The table below gives the minimum optical phonon frequency, band gap and volume per atom of 9 crystals that contain oxygen, all calculated with vdW-DF-C09 in SIESTA.

```
crystal,min. optical phonon at Γ (cm⁻¹),band gap (eV),volume per atom (Å³)
LiAlO2 (R-3m),279.9,6.147,8.227
LuGaO3 (cubic perovskite),-162.5,2.950,10.890
Li2O (Pn-3m),-108.8,2.597,12.432
ZrHfPb2O6 (P4mm),-104.7,2.235,14.299
MgZn2O3 (I-4m2),110.0,1.528,11.961
InOF (Fddd),-93.5,1.280,12.973
Ba2PbO4 (I4/mmm),72.6,1.146,17.903
Cu2O (Pn-3m),77.9,0.511,12.753
Sr3SiO (Pm-3m),73.3,0.000,24.860
```

On the whole, the band gap is smaller where the volume per atom is larger. Compared with Cu2O, ZrHfPb2O6 has the larger volume per atom (14.299 Å³ against 12.753 Å³) and yet the larger band gap (2.235 eV against 0.511 eV). The volume per atom is largest for Sr3SiO and smallest for LiAlO2, the two values being 24.860 Å³ and 8.227 Å³. Where the table gives a phonon frequency with a minus sign, the frequency is imaginary, and the structure cannot be regarded as stable in this form.